Crystals of four elements: computed mean nearest-neighbour distance and formation energy

Below are 10 crystals of four elements with their mean nearest-neighbour distance and formation energy. The values were calculated with PET-MAD-S 1.6, using UPET. The mean atomic mass in the table is not a calculated result. It follows from the formula.

| crystal | structure | mean nearest-neighbour distance (Å) | mean atomic mass (u) | formation energy (eV/atom) |
|---|---|---|---|---|
| La2SnS2N2 | P-6m2 | 2.5075 | 70 | −1.0146 |
| ZrTaW2Si8 | C222 | 2.5633 | 72 | −0.3030 |
| GaIn2BN4 | P3m1 | 1.8763 | 46 | −0.0818 |
| In5SbAs2P2 | Imm2 | 2.6256 | 91 | −0.3273 |
| Zr3Si2GeN8 | Pm | 1.8494 | 37 | −1.1290 |
| Ti2MoCN2 | P3m1 | 2.1051 | 39 | −1.2517 |
| CsSnICl2 | P4/mmm | 3.0846 | 90 | −1.4897 |
| Al4Sb2AsP | Cm | 2.4857 | 57 | −0.4226 |
| KAlAgF5 | Pmmm | 2.0295 | 34 | −3.0123 |
| ZrHf2NbN4 | P-6m2 | 2.2373 | 75 | −1.7952 |

Of the crystals in the table, CsSnICl2 has the largest mean nearest-neighbour distance, 3.0846 Å, and Zr3Si2GeN8 the smallest mean nearest-neighbour distance, 1.8494 Å. Crystals with a higher mean atomic mass mostly have a larger mean nearest-neighbour distance as well, though not without exceptions. Not every pair follows the tendency. ZrHf2NbN4 has a higher mean atomic mass than La2SnS2N2 (75 u against 70 u), yet its mean nearest-neighbour distance of 2.2373 Å is smaller than the 2.5075 Å of La2SnS2N2.

Calculations of this kind do not show whether all of these crystals can be made, and some of them exist only on paper.